# Maximum gap near the Fermi level and change in volume per atom of calcium-doped crystals that contain hydrogen

Here are 6 calcium-doped crystals that contain hydrogen, each with its maximum gap near the Fermi level and change in volume per atom. The numbers come from calculations with PBEsol, run in VASP.

```
crystal	crystal structure	defect	max. gap near the Fermi level (eV)	change in volume (%)
CsKH2F4	I422	Ca-doped, cell of 32 atoms	6.09	1.817
YH3O3	P6_3	Ca-doped, cell of 28 atoms	4.14	0.649
NaLi2H3	P-3m1	Ca-doped, cell of 54 atoms	3.29	2.295
SrH2	Pnma	Ca-doped, cell of 24 atoms	2.90	-2.523
K2PtH4	I4/mmm	Ca-doped, cell of 28 atoms	2.41	-4.553
Sr2PH	P3m1	Ca-doped, cell of 36 atoms	1.49	-0.822
```

The change in volume per atom is largest for Ca-doped NaLi2H3 (2.295 %) and smallest for Ca-doped K2PtH4 (-4.553 %). As a rule, the maximum gap near the Fermi level is larger where the change in volume per atom is larger. Ca-doped NaLi2H3 and Ca-doped CsKH2F4 break the pattern. The change in volume per atom of Ca-doped NaLi2H3, 2.295 %, is larger than the 1.817 % of Ca-doped CsKH2F4. Even so, its maximum gap near the Fermi level is smaller: 3.29 eV against 6.09 eV.